### Longitudinal speed of sound and entropy at 298 K computed for crystals of space group Cm

Listed below are 13 crystals of space group Cm with their longitudinal speed of sound and entropy at 298 K, as calculated with PET-OMAD-S in UPET.

| crystal | longitudinal speed of sound (km/s) | entropy at 298 K (J/(K·mol of atoms)) |
|---|---|---|
| Mg3CdTe4 | 3.48 | 41.6 |
| ScAl3N4 | 9.15 | 12.4 |
| Ba2Mg4BiAs3 | 4.08 | 37.5 |
| Na2In2Se3S | 3.90 | 38.7 |
| Mg3ZnO4 | 7.09 | 17.4 |
| Cd4Se3S | 3.64 | 41.9 |
| Cd4SeS3 | 3.96 | 38.3 |
| NbAsP | 6.08 | 26.1 |
| Na2In2SeS3 | 4.38 | 34.8 |
| MgCd3Te4 | 3.22 | 45.8 |
| Zn3CdSe4 | 4.04 | 38.5 |
| Ca2MgCd3Sb4 | 3.60 | 43.4 |
| GaAlN2 | 8.37 | 13.8 |

Of the crystals listed, ScAl3N4 had the highest longitudinal speed of sound, 9.15 km/s, and MgCd3Te4 had the lowest longitudinal speed of sound, 3.22 km/s. A higher entropy at 298 K mostly went together with a lower longitudinal speed of sound. Not every crystal followed this tendency. Cd4Se3S, with an entropy at 298 K of 41.9 J/(K·mol of atoms), had a higher entropy at 298 K than Mg3CdTe4 (41.6 J/(K·mol of atoms)), yet its longitudinal speed of sound of 3.64 km/s was higher than the 3.48 km/s of Mg3CdTe4. A mean longitudinal speed of sound of 3.66 km/s was found for the 6 crystals that contain cadmium, compared with 6.15 km/s for the remainder.